## Electron affinity and ionisation energy for a set of films with (110) faces

Below are the electron affinity and ionisation energy of 19 films with (110) faces. All values come from RPBE calculations run in GPAW 26.7.0. We took structures that had already been relaxed with PBE.

```
crystal,crystal structure,film,electron affinity (eV),ionisation energy (eV)
ZrSnSe4(110),Imma,5.4 Å,4.70,5.373
HgSe(110),zinc blende,6.6 Å,4.45,5.211
Mg5Zn2O7(110),–,"10 Å, Zn at the surface",4.27,5.466
Si(110),Ia-3,"14.1 Å, H-capped",4.21,4.244
BN(110),zinc blende,6.4 Å,4.14,6.411
AlAs(110),zinc blende,22.3 Å,4.07,5.115
AlCuTe2(110),I-42d,10.8 Å,3.97,4.956
NaAgO(110),half-Heusler,4.0 Å,3.84,4.586
SiGeO4(110),C222_1,15.2 Å,3.61,7.846
ZrTiO4(110),Pmc2_1,3.6 Å,3.58,7.121
Ga2AsP(110),Pmc2_1,10.3 Å,3.58,4.939
SiCO4(110),C222_1,9.0 Å,3.54,8.433
ZnS(110),zinc blende,5.8 Å,3.42,5.986
SnPbTe2(110),P4/mmm,13.0 Å,3.41,4.163
SiSn(110),zinc blende,"10.7 Å, H-capped",3.31,4.421
SiC(110),zinc blende,"9.3 Å, H-capped",2.84,4.943
MgO(110),–,"10 Å, Mg at the surface",2.37,4.482
BeS(110),zinc blende,5.2 Å,2.33,6.255
CsKF2(110),P4/mmm,5.8 Å,0.88,5.015
```

Comparing the ionisation energy with the electron affinity across the table shows no clear pattern. Looking at the electron affinity, ZrSnSe4(110) comes out on top with 4.70 eV, and CsKF2(110) comes last with 0.88 eV.